**Table of formation energy and band gap for crystals that contain oxygen**

The table lists the formation energy and band gap of 10 crystals that contain oxygen, calculated with PBEsol in CP2K. The mean atomic mass column reflects the formula of each crystal, not a computed value.

| crystal | mean atomic mass (u) | formation energy (eV/atom) | band gap (eV) |
|---|---|---|---|
| YAuSeO (R3m) | 95.21 | -1.4853 | 0.000 |
| HfRuPb2O6 (I4mm) | 79.00 | -1.8693 | 0.000 |
| Ba2MgTeO6 (Fm-3m) | 52.26 | -2.2534 | 1.955 |
| HfIn2SiO7 (Cm) | 49.84 | -2.4004 | 2.651 |
| AlGaIn2O4 (P312) | 48.79 | -1.8472 | 0.000 |
| TaNb3O10 (Pm) | 44.26 | -2.6586 | 2.505 |
| ScGa2Cu3O6 (C2/m) | 39.25 | -1.6678 | 1.329 |
| Ti2Ge3SnO9 (P4/mmm) | 38.42 | -1.7280 | 1.368 |
| Ca2Nb2O7 (Cmc2_1) | 34.36 | -2.9803 | 2.905 |
| SiO2 (P4_32_12) | 20.03 | -2.8855 | 5.416 |

In general, where the formation energy is higher, the band gap is smaller. One exception is ScGa2Cu3O6 compared with HfRuPb2O6. Its formation energy is higher (-1.6678 eV/atom against -1.8693 eV/atom), while its band gap is larger (1.329 eV against 0.000 eV). The formation energy ranges from -2.9803 eV/atom for Ca2Nb2O7 up to -1.4853 eV/atom for YAuSeO.

PBEsol usually gives band gaps smaller than the measured values.